Below, the table shows the net spin moment per atom and degree of spin polarisation near the Fermi level of 6 crystals of the NiAs type, as we calculate them with PBE in ABINIT 10.8.3. The column for mean atomic mass needs no calculation, since the formula alone determines it.

```
crystal  mean atomic mass (u)  net moment per atom (μB)  degree of spin polarisation (%)
CoCu                       61                      0.79                             65.7
AlCo                       43                      0.33                             38.8
CrSb                       87                      1.45                             38.6
CrAs                       63                      1.29                             35.9
CoIr                      126                      0.85                             13.7
CrPb                      130                      1.77                              9.1
```

The degree of spin polarisation near the Fermi level ranges from 9.1 % for CrPb up to 65.7 % for CoCu. The degree of spin polarisation near the Fermi level and the mean atomic mass mostly move in opposite directions: a higher degree of spin polarisation near the Fermi level usually comes with a lower mean atomic mass. The trend breaks for CoCu and AlCo. Although the degree of spin polarisation near the Fermi level of CoCu is higher (65.7 %, compared with 38.8 % for AlCo), the mean atomic mass of CoCu is higher (61 u, compared with 43 u).